Values of density of states near the Fermi level, distance to the site's neighbours and change in volume per atom in point defects in crystals that contain zirconium

Using the unnamed code and rVV10, we obtained the density of states near the Fermi level, distance to the site's neighbours and change in volume per atom of 11 point defects in crystals that contain zirconium, listed in the table that follows.

```
crystal        crystal structure                      defect  DOS within 0.4 eV of the Fermi level (states/eV per atom)  mean distance to neighbours (Å)  change in volume (%)
ZrSe3                     P2_1/m  Al-doped, cell of 32 atoms                                                      0.196                           2.3974                -2.261
ZrTiSe4                     P2/m   S-doped, cell of 24 atoms                                                      0.295                           2.4978                -0.697
ZrPtTeS3                    P3m1                     3.7% As                                                      0.315                           2.5460                 0.106
ZrMoTe4                   P2_1/m                      25% Ta                                                      0.449                           2.8489                -1.091
Zr2HfTe2Se2S2                 C2  Sb-doped, cell of 27 atoms                                                      0.239                           2.8832                 0.210
Zr3PtTe4S4                    Pm  Cl-doped, cell of 24 atoms                                                      0.273                           2.9127                 0.368
Zr3Te2                    I4/mmm  Br-doped, cell of 25 atoms                                                      0.737                           2.9179                -0.630
ZrMo3Te8                      Pm  Bi-doped, cell of 24 atoms                                                      0.554                           2.9851                 0.485
ZrSnTe4                    P-3m1  In-doped, cell of 24 atoms                                                      0.465                           2.9925                -0.423
ZrHfTe2Se2                  P2/m   I-doped, cell of 24 atoms                                                      0.312                           3.0493                 0.379
ZrMoSe4                    P-6m2  Sb-doped, cell of 24 atoms                                                      0.344                           3.0916                 0.468
```

Sb-doped ZrMoSe4 has the largest distance to the site's neighbours in the table, at 3.0916 Å, and Al-doped ZrSe3 has the smallest distance to the site's neighbours, at 2.3974 Å. On the whole, the distance to the site's neighbours rises with the change in volume per atom. One exception is given by Cl-doped Zr3PtTe4S4 and In-doped ZrSnTe4: the change in volume per atom is larger for Cl-doped Zr3PtTe4S4 (0.368 %) than for In-doped ZrSnTe4 (-0.423 %), while the distance to the site's neighbours is smaller for Cl-doped Zr3PtTe4S4 (2.9127 Å) than for In-doped ZrSnTe4 (2.9925 Å). Averaged over the 8 crystals that contain tellurium, the distance to the site's neighbours is 2.8920 Å. For the remaining crystals it is 2.6623 Å.